**Calculated degree of spin polarisation near the Fermi level and density of crystals that contain nickel**

The following table gives calculated values for the degree of spin polarisation near the Fermi level and density of 14 crystals that contain nickel. The calculations were carried out in GPAW 26.7.0 with PBEsol.

\begin{tabular}{lrr}
\hline
crystal & degree of spin polarisation (\%) & density (g/cm³) \\
\hline
NiCuPt (P3m1) & 62 & 13.97 \\
Fe2NiPt (I4/mmm) & 38 & 12.42 \\
Mn2NiPt (Pmmm) & 29 & 11.37 \\
Mn2NiPt (Cmmm) & 27 & 11.33 \\
FeCo3Ni3Pt (P-4m2) & 60 & 11.17 \\
Co5Ni2Cu (P3m1) & 65 & 9.33 \\
FeCo4Ni (P3m1) & 54 & 9.16 \\
FeCoNi (C2/m) & 58 & 8.92 \\
In2CoNi2 (P3m1) & 57 & 8.81 \\
Fe4Co5Ni (Cmmm) & 63 & 8.75 \\
MnFe6Ni (P4/mmm) & 2 & 8.43 \\
MnCo2NiB2 (Cm) & 26 & 8.17 \\
FeNi2Si (Heusler) & 46 & 7.66 \\
MnFe2NiB4 (Pm) & 45 & 7.09 \\
\hline
\end{tabular}

The density does not follow the degree of spin polarisation near the Fermi level in any clear way here. Compare NiCuPt with Fe4Co5Ni. With a degree of spin polarisation near the Fermi level of 62 % and 63 % respectively, they are very close in this respect, whereas the density is 13.97 g/cm³ for NiCuPt and 8.75 g/cm³ for Fe4Co5Ni.